## Crystals of space group P-62m and their maximum atomic spin moment, density of states near the Fermi level and degree of spin polarisation near the Fermi level

Listed here are 8 crystals of space group P-62m with their maximum atomic spin moment, density of states near the Fermi level and degree of spin polarisation near the Fermi level. The values come from calculations with PBEsol, run in the unnamed code.

| crystal | max. spin moment of an atom (μB) | DOS within 0.2 eV of the Fermi level (states/eV per atom) | degree of spin polarisation (%) |
|---|---|---|---|
| CeMgPd | 0.62 | 2.736 | 58 |
| CeHgPd | 0.39 | 2.623 | 50 |
| VO | 0.70 | 1.044 | 22 |
| FeMoGe | 1.53 | 0.959 | 4 |
| Mn2P | 2.45 | 0.882 | 40 |
| GaFe6Ge2 | 2.21 | 0.869 | 43 |
| VFeGe | 1.30 | 0.652 | 32 |
| Fe6Ge2B | 2.27 | 0.550 | 36 |

In this set the maximum atomic spin moment is largest for Mn2P (2.45 μB) and smallest for CeHgPd (0.39 μB). The density of states near the Fermi level and the maximum atomic spin moment mostly move in opposite directions in this table. Mn2P runs against this tendency: its density of states near the Fermi level of 0.882 states/eV per atom is higher than that of VFeGe (0.652 states/eV per atom), yet its maximum atomic spin moment, 2.45 μB, is larger than the 1.30 μB of VFeGe. A mean maximum atomic spin moment of 1.83 μB holds for the 4 crystals that contain germanium. For the remaining crystals it is 1.04 μB.